Listed below are 11 crystals that contain gallium and their volume per atom, density and minimum direct gap, each computed in VASP 6.6.1 with optB88-vdW.

| crystal | volume per atom (Å³) | density (g/cm³) | minimum direct gap (eV) |
|---|---|---|---|
| GaBP2 (P-4m2) | 15.9 | 3.712 | 0.88 |
| GaP (zinc blende) | 20.8 | 4.026 | 1.50 |
| GaBAsN (Amm2) | 16.9 | 4.173 | 1.43 |
| Ga2AsP (R3m) | 22.2 | 4.591 | 0.62 |
| Ca2GaSbO6 (P4/mmm) | 12.1 | 5.032 | 1.75 |
| AlGaO3 (Imma) | 9.3 | 5.152 | 1.96 |
| ScGaN2 (R-3m) | 10.6 | 5.611 | 2.71 |
| Ga2O3 (C2/m) | 10.8 | 5.740 | 2.12 |
| Sr2GaSbO6 (P4/mmm) | 12.7 | 6.049 | 1.00 |
| YGaN2 (R-3m) | 12.1 | 6.378 | 1.76 |
| GaPb2SbO6 (P4/mmm) | 12.9 | 9.049 | 0.62 |

In general, the minimum direct gap is smaller where the volume per atom is larger. This does not hold for GaP compared with GaPb2SbO6. With a larger volume per atom, 20.8 Å³ versus 12.9 Å³, GaP nonetheless has a larger minimum direct gap, 1.50 eV versus 0.62 eV. Averaged over the 3 crystals that contain phosphorus, the minimum direct gap is 1.00 eV. For the remaining crystals the mean is 1.67 eV.

Whether each of these crystals can be synthesised is not established by such calculations. Some are known only as hypothetical structures.